The table lists the ionisation energy, electron affinity and band gap of 18 films with (10-10) faces. All values were calculated with HSE06@PBE in GPAW. Before these calculations, all structures had been relaxed with LDA.

\begin{tabular}{lrrrrr}
\hline
crystal & crystal structure & film & ionisation energy (eV) & electron affinity (eV) & band gap (eV) \\
\hline
Ga3As2N(10-10) & – & 10 Å, N at the surface & 5.095 & 4.5 & 0.6 \\
B6AsP2N3(10-10) & P31m & 13.0 Å & 4.304 & 3.6 & 0.7 \\
CdO(10-10) & – & 12 Å, Cd at the surface & 6.640 & 5.6 & 1.0 \\
Al4As3N(10-10) & – & 14 Å, N at the surface & 5.143 & 3.4 & 1.7 \\
InP(10-10) & wurtzite & 7.1 Å & 5.524 & 3.6 & 1.9 \\
Ga3As2P(10-10) & – & 10 Å, P at the surface & 5.551 & 3.6 & 1.9 \\
CdTe(10-10) & wurtzite & 11.8 Å & 5.601 & 3.6 & 2.0 \\
AlInS3(10-10) & P6\_3/mmc & 6.8 Å & 6.528 & 4.5 & 2.1 \\
AlAs(10-10) & – & 14 Å, As at the surface & 5.724 & 3.6 & 2.1 \\
ZnS(10-10) & P6\_3mc & 10.8 Å & 5.825 & 3.6 & 2.2 \\
AlP(10-10) & wurtzite & 16.6 Å & 6.134 & 3.6 & 2.6 \\
MgSn2Br6(10-10) & P-31m & 18.2 Å & 6.195 & 3.6 & 2.6 \\
GaInO3(10-10) & P6\_3/mmc & 11.4 Å & 7.197 & 4.4 & 2.8 \\
Al2GaInO6(10-10) & P-3m1 & 8.2 Å & 7.223 & 3.8 & 3.4 \\
Mg2ZnO3(10-10) & P-3m1 & 5.1 Å & 7.180 & 3.5 & 3.7 \\
K2BrCl(10-10) & R-3m & 3.8 Å & 6.297 & 1.9 & 4.4 \\
MgS(10-10) & P6\_3mc & 3.4 Å & 6.901 & 2.3 & 4.6 \\
Cs2ZrF6(10-10) & P-3m1 & 16.1 Å & 9.034 & 0.5 & 8.5 \\
\hline
\end{tabular}

The ionisation energy is highest for Cs2ZrF6(10-10), at 9.034 eV, and lowest for B6AsP2N3(10-10), at 4.304 eV. Crystals with a higher ionisation energy tend to have a larger band gap. Compare CdO(10-10) with AlAs(10-10). The ionisation energy of CdO(10-10) is higher, at 6.640 eV against 5.724 eV. But its band gap is smaller, at 1.0 eV against 2.1 eV. For the 3 crystals that contain nitrogen, the ionisation energy averages 4.847 eV. The remaining crystals average 6.504 eV.